For 11 crystals of space group P4/nmm that contain oxygen I calculated the density, lattice parameter a and minimum direct gap with r2SCAN+rVV10, using VASP. The results are in the table below.

| crystal | density (g/cm³) | a (Å) | minimum direct gap (eV) |
|---|---|---|---|
| GeO | 5.41 | 3.5543 | 2.2 |
| MgGeO2 | 3.58 | 3.8384 | 1.0 |
| SnPbO2 | 7.97 | 3.8820 | 1.9 |
| BiClO | 7.75 | 3.8928 | 3.4 |
| CdGeO2 | 6.31 | 3.9046 | 1.9 |
| BiBrO | 8.09 | 3.9191 | 2.7 |
| MgPbO2 | 6.18 | 3.9598 | 2.3 |
| BiIO | 7.93 | 3.9918 | 2.2 |
| CdSnO2 | 6.89 | 4.0097 | 1.3 |
| CdPbO2 | 8.73 | 4.1128 | 1.9 |
| SrO | 5.29 | 4.4082 | 4.2 |

I see no clear relation between density and lattice parameter a in this table. Lattice parameter a ranges from 3.5543 Å for GeO up to 4.4082 Å for SrO. The 3 crystals that contain germanium have a mean lattice parameter a of 3.7658 Å. The others average 4.0220 Å. Down the group, the lattice parameter a rises each time: BiClO 3.8928 Å, BiBrO 3.9191 Å, BiIO 3.9918 Å.